Below are 17 crystals of space group R-3m that contain oxygen. Their density of states near the Fermi level and formation energy were calculated using r2SCAN as implemented in the unnamed code.

```
crystal	DOS within 0.2 eV of the Fermi level (states/eV per atom)	formation energy (eV/atom)
HfNbO4	0.991	-3.10
NaWO2	0.208	-1.69
AlFeAu2O4	0.148	-1.55
Zr4C3O	0.323	-1.54
Ti4C3O	0.378	-1.52
MoGeO2	0.327	-1.28
CoNiO2	0.202	-1.09
V4C3O	0.506	-0.96
NiCuO2	0.451	-0.94
NiAgO2	0.417	-0.80
NiAuO2	0.450	-0.78
PdRhO2	0.145	-0.74
PdRuO2	0.801	-0.69
CuPdO2	0.790	-0.53
PdIrO2	0.216	-0.50
Ni3Sn2O2	0.370	-0.50
Mn4C3O	0.359	-0.38
```

We see no obvious link between density of states near the Fermi level and formation energy in this set. The formation energy ranges from -3.10 eV/atom for HfNbO4 to -0.38 eV/atom for Mn4C3O. Of the crystals listed, 4 contain palladium. Their mean formation energy is -0.61 eV/atom, compared with -1.24 eV/atom for the rest.